## Crystals that contain selenium: band gap and mean nearest-neighbour distance

The table lists the band gap and mean nearest-neighbour distance of 9 crystals that contain selenium, calculated with PBEsol in Quantum ESPRESSO 7.5.

| crystal | structure | band gap (eV) | mean nearest-neighbour distance (Å) |
|---|---|---|---|
| La2SeS | P4/mmm | 0.0 | 2.96 |
| ScTlSe2 | R-3m | 0.3 | 2.83 |
| Zn2BeSeS2 | I-4m2 | 2.3 | 2.25 |
| MgPb3Se4 | Pm-3m | 0.0 | 2.99 |
| InMo3Se3 | P6_3/m | 0.0 | 2.69 |
| GeSnSe4 | P2_1/c | 0.0 | 2.56 |
| Cd4TeSe3 | P6_3mc | 0.5 | 2.66 |
| BaSe2 | C2/c | 0.5 | 2.70 |
| Al2SeO2 | I4/mmm | 0.0 | 2.13 |

The table reveals no clear link between the mean nearest-neighbour distance and the band gap.